## Results for crystals that contain nitrogen: Young's modulus and elastic constant C11

The values of Young's modulus and elastic constant C11 shown here for 18 crystals that contain nitrogen were obtained from calculations with PET-OMAD-S, run in UPET 0.3.1.

```
crystal     structure  Young's modulus (GPa)  C11 (GPa)
AlGa2In3N6       P3m1                    178      243.7
Hf2VN3          P-3m1                    332      402.6
Y6AlInN8        P-42m                     91      161.2
Sc3In2N5       I4/mmm                    296      376.2
YSc2Al3N6        P3m1                    352      427.0
YSc6N7           R-3m                    372      402.8
TaW2MoN4         P3m1                    160      298.1
ZrSi4GeN8         R3m                    430      526.3
HfTi4CN4          R3m                    406      454.5
Ti3InN4         Pm-3m                    347      462.2
HfSiGe4N8         R3m                    322      442.4
Sc3GaIn2N6       P31m                    136      231.4
SiGe5N8           I-4                    262      275.1
Si3Ge3N8         R-3m                    494      585.1
TiAlN2          P-4m2                    211      329.3
Ga4InAs2N3        R3m                    104      148.2
Ti3AlN4          P3m1                    208      322.2
MgSnN2           P3m1                    154      221.5
```

In most pairs of crystals, the one with the higher Young's modulus also has the higher elastic constant C11. The comparison of YSc6N7 with Ti3InN4 runs against the tendency: the Young's modulus of YSc6N7 is higher (372 GPa against 347 GPa), whereas its elastic constant C11 is lower (402.8 GPa against 462.2 GPa). The same kind of deviation appears for SiGe5N8 and Ti3AlN4. With 262 GPa, SiGe5N8 has the higher Young's modulus of the two (against 208 GPa for Ti3AlN4), and yet its elastic constant C11 of 275.1 GPa is lower than the value of 322.2 GPa for Ti3AlN4. The mean elastic constant C11 is 207.8 GPa for the 3 crystals that contain gallium and 379.1 GPa for all other entries.